Calculations with PBE0@PBE in GPAW 26.7.0 yield the band gaps for 9 crystals that contain chlorine. These values make up the table. The structures used here come from an earlier relaxation with PBEsol. The mean atomic mass in the table comes from the chemical formula, not from the calculations.

\begin{tabular}{lrr}
\hline
crystal & band gap (eV) & mean atomic mass (u) \\
\hline
Cs2SnCl6 (Fm-3m) & 4.75 & 66.36 \\
Cs4IClF2 (P4/mnc) & 5.72 & 91.50 \\
LiAgCl2 (Pmmn) & 4.48 & 46.43 \\
SrClF (P4/nmm) & 8.12 & 47.36 \\
LiNbCl6 (R-3) & 4.36 & 39.07 \\
Rb3Sb2Cl9 (P321) & 3.63 & 58.50 \\
LaBi2ClO4 (P4/mmm) & 2.93 & 82.04 \\
Cs2CdPbCl6 (Fm-3m) & 4.08 & 79.81 \\
Rb2K3Cl5 (C2/m) & 7.24 & 46.55 \\
\hline
\end{tabular}

Among these crystals, SrClF reaches the largest band gap. The crystal with the smallest band gap is LaBi2ClO4. Within this set, knowing the mean atomic mass of a crystal says little about its band gap.